## Computed ionisation energy, band gap and electron affinity of films with (100) faces

For 7 films with (100) faces, ionisation energy, band gap and electron affinity were calculated with PBE+D3 in CP2K 2026.2 and are given in the table. Before these calculations, the structures had been relaxed with PBE.

```
crystal,crystal structure,film,ionisation energy (eV),band gap (eV),electron affinity (eV)
Ga2In3P5(100),I-4m2,6.1 Å,5.235,0.52,4.71
Na2BiSbO4(100),C2,14.7 Å,5.489,1.48,4.01
CuAgAs2S2(100),Pmn2_1,5.8 Å,5.052,1.05,4.00
MgZnO2(100),Pmn2_1,8.3 Å,5.840,2.06,3.78
Si2CN4(100),Aea2,11.1 Å,6.753,3.71,3.05
CaH2(100),Pnma,14.8 Å,5.617,3.21,2.41
CsLiBr2(100),P4/nmm,13.1 Å,5.981,4.15,1.83
```

In most pairs of crystals, the one with the larger electron affinity had the smaller band gap. Against this tendency, Na2BiSbO4(100) had a larger electron affinity than CuAgAs2S2(100) (4.01 eV and 4.00 eV) but a larger band gap (1.48 eV and 1.05 eV). At the top of the range in electron affinity stood Ga2In3P5(100) with 4.71 eV, and at the bottom CsLiBr2(100) with 1.83 eV.